For 12 arsenic-doped crystals, the table lists distance to the site's neighbours and change in volume per atom. These are calculated values, obtained with MACE-MPA-0 in MACE.

```
crystal,crystal structure,defect,mean distance to neighbours (Å),change in volume (%)
CoNiSi4,P4/nmm,"As-doped, cell of 48 atoms",2.363,0.5
Zn4SeS3,Pmm2,"As-doped, cell of 32 atoms",2.393,0.3
Si5Ge,P-3m1,"As-doped, cell of 48 atoms",2.447,-0.2
MgZnSe2,P3m1,"As-doped, cell of 32 atoms",2.529,0.8
Na3AlP2,Ibam,"As-doped, cell of 24 atoms",2.529,1.4
Mg3Te2S,P3m1,"As-doped, cell of 24 atoms",2.540,0.2
PtSnSe,P2_13,"As-doped, cell of 24 atoms",2.545,-1.5
MgCdPI,P3m1,"As-doped, −1% biaxial strain in the (0001) plane, cell of 36 atoms",2.567,0.4
Cd3Hg2Te5,R3m,"As-doped, cell of 30 atoms",2.639,-1.8
WSi2,P6_222,"As-doped, cell of 27 atoms",2.669,0.9
RuSi,P2_13,"As-doped, cell of 32 atoms",2.755,0.6
TiSb2,I4/mcm,"As-doped, cell of 24 atoms",2.848,-1.1
```

There is no obvious link between the distance to the site's neighbours and the change in volume per atom here. The distance to the site's neighbours ranges from 2.363 Å for As-doped CoNiSi4 up to 2.848 Å for As-doped TiSb2. The distance to the site's neighbours hardly differs between As-doped MgZnSe2 (2.529 Å) and As-doped PtSnSe (2.545 Å), whereas the change in volume per atom does: 0.8 % for As-doped MgZnSe2, −1.5 % for As-doped PtSnSe.